**Calculated maximum zone-centre phonon frequency without LO shift and c-axis Drude plasma energy of crystals that contain silicon**

For 15 crystals that contain silicon, the maximum zone-centre phonon frequency without LO shift and c-axis Drude plasma energy were calculated with PBEsol, using VASP 6.6.1. The values are collected below.

| crystal | max. phonon at Γ, no LO shift (cm⁻¹) | c-axis Drude plasma energy (eV) |
|---|---|---|
| TaSiC2 (R3m) | 719 | 3.9 |
| WMoSiB (P3m1) | 685 | 5.3 |
| TaNi2Si2 (I4/mmm) | 563 | 4.6 |
| HfPdRuSi2 (I-4m2) | 562 | 6.1 |
| ZrV2Si2 (I4/mmm) | 510 | 3.9 |
| ZrRu2Si2 (I4/mmm) | 494 | 5.9 |
| CaAu2Si2 (I4/mmm) | 449 | 6.1 |
| TaNbSi (P3m1) | 423 | 4.4 |
| LaSi2 (I4_1/amd) | 414 | 5.3 |
| TiTaSi2 (R-3m) | 396 | 4.1 |
| LaRhSi3 (I4mm) | 369 | 3.8 |
| MgAlSi (P4/nmm) | 363 | 5.2 |
| BaMgSi3 (I-4m2) | 334 | 4.4 |
| TiSi2 (I4/mmm) | 327 | 5.5 |
| Pt2Si3 (P-3m1) | 320 | 6.0 |

The 4 crystals that contain tantalum have a mean c-axis Drude plasma energy of 4.2 eV, the others one of 5.2 eV. Knowing the c-axis Drude plasma energy of a crystal in this set says little about its maximum zone-centre phonon frequency without LO shift.